We computed the ionisation energy, band gap and surface energy of 6 films with (010) faces with PBEsol in the unnamed plane-wave code. The values are listed below.

| crystal | crystal structure | film | ionisation energy (eV) | band gap (eV) | surface energy (J/m²) |
|---|---|---|---|---|---|
| GaHO2(010) | Pnma | 4.5 Å | 8.42 | 2.8 | 1.23 |
| ThZrTiO6(010) | Cm | 7.8 Å | 6.13 | 3.2 | 0.97 |
| Li3AlGa2O6(010) | Cm | 13.8 Å | 5.96 | 1.7 | 0.79 |
| La2ScInO6(010) | P2_1/c | 11.3 Å | 5.53 | 2.8 | 1.17 |
| Pb2TeSe(010) | C2/m | 4.4 Å | 4.75 | 1.2 | 0.25 |
| SnPb4TeSe4(010) | R3m | 8.7 Å | 4.59 | 0.8 | 0.35 |

In most cases, a larger band gap goes together with a higher ionisation energy. ThZrTiO6(010) is an exception to this trend: its band gap is larger than that of GaHO2(010) (3.2 eV against 2.8 eV), yet its ionisation energy is lower (6.13 eV against 8.42 eV). The band gap ranges from 0.8 eV for SnPb4TeSe4(010) to 3.2 eV for ThZrTiO6(010).